Computed density, minimum optical phonon frequency, transverse speed of sound and Young's modulus of some crystals that contain nitrogen

For 10 crystals that contain nitrogen, the following table gives the density, minimum optical phonon frequency, transverse speed of sound and Young's modulus. All values were calculated with PET-OMat-S+D3(BJ), using UPET 0.3.1.

<table>
<tr><th>crystal</th><th>structure</th><th>density (g/cm³)</th><th>min. optical phonon at Γ (cm⁻¹)</th><th>transverse speed of sound (km/s)</th><th>Young's modulus (GPa)</th></tr>
<tr><td>InBAsN</td><td>Amm2</td><td>4.6</td><td>123.6</td><td>2.0</td><td>51.56</td></tr>
<tr><td>In3BN4</td><td>Cmc2_1</td><td>6.9</td><td>74.1</td><td>3.2</td><td>184.45</td></tr>
<tr><td>AlGa2In3N6</td><td>P3m1</td><td>6.1</td><td>51.4</td><td>3.4</td><td>184.40</td></tr>
<tr><td>ScAlInN3</td><td>P2_1</td><td>4.8</td><td>124.3</td><td>3.6</td><td>165.07</td></tr>
<tr><td>AlGa4In2N7</td><td>Imm2</td><td>6.0</td><td>72.9</td><td>3.8</td><td>220.63</td></tr>
<tr><td>InAlN2</td><td>P-4m2</td><td>5.5</td><td>204.1</td><td>3.8</td><td>204.55</td></tr>
<tr><td>Zr3Si3N8</td><td>R3</td><td>4.8</td><td>105.4</td><td>4.0</td><td>194.39</td></tr>
<tr><td>Ti3Si3N8</td><td>P-6</td><td>3.3</td><td>87.3</td><td>4.0</td><td>146.31</td></tr>
<tr><td>LaSc6InN8</td><td>C2/m</td><td>5.3</td><td>-195.7</td><td>4.6</td><td>282.23</td></tr>
<tr><td>Sc5GaInN7</td><td>Cm</td><td>5.4</td><td>100.3</td><td>4.8</td><td>310.25</td></tr>
</table>

The highest transverse speed of sound in the table belongs to Sc5GaInN7, at 4.8 km/s, and the lowest to InBAsN, at 2.0 km/s. Crystals with a higher Young's modulus mostly have a higher transverse speed of sound as well.

Compare In3BN4 with Ti3Si3N8. The Young's modulus of In3BN4 is 184.45 GPa, that of Ti3Si3N8 146.31 GPa, and yet the transverse speed of sound of In3BN4 (3.2 km/s) is lower than that of Ti3Si3N8 (4.0 km/s). The 3 crystals that contain scandium have a mean transverse speed of sound of 4.3 km/s, the others one of 3.5 km/s. Where the table gives a negative phonon frequency, the frequency is in fact imaginary. This means the structure cannot be stable as it stands.